Here are the surface energy and mean nearest-neighbour distance I got for 9 films with (010) faces that contain oxygen. All values were calculated in MACE 0.3.16 with MACE-MPA-0.

```
crystal         crystal structure    film  surface energy (J/m²)  mean nearest-neighbour distance (Å)
VGeO4(010)                   Cmmm   6.4 Å                  0.430                                 1.85
NbVO5(010)                     Cm   3.7 Å                  0.476                                 1.77
CrIn2TeO8(010)               Cmmm  10.3 Å                  0.478                                 1.98
LaTaO4(010)                  P2/c  17.0 Å                  0.576                                 2.00
MgWO4(010)                   P2/c   5.8 Å                  0.628                                 1.89
ZrTiPb2O6(010)               Amm2   4.0 Å                  0.841                                 2.01
Sr2CuO3(010)                 Immm   4.0 Å                  0.886                                 2.09
ZrHfO4(010)                    Pc  10.1 Å                  1.498                                 2.07
MgZn2CdO4(010)               Amm2   4.0 Å                  2.161                                 1.99
```

- Crystals with a larger mean nearest-neighbour distance mostly had a higher surface energy as well.
- One exception was ZrTiPb2O6(010): its mean nearest-neighbour distance was larger than that of MgZn2CdO4(010) (2.01 Å against 1.99 Å), yet its surface energy was lower (0.841 J/m² against 2.161 J/m²).
- A close pair in mean nearest-neighbour distance was CrIn2TeO8(010) and MgZn2CdO4(010), at 1.98 Å and 1.99 Å. Their surface energy was not close at all: 0.478 J/m² and 2.161 J/m².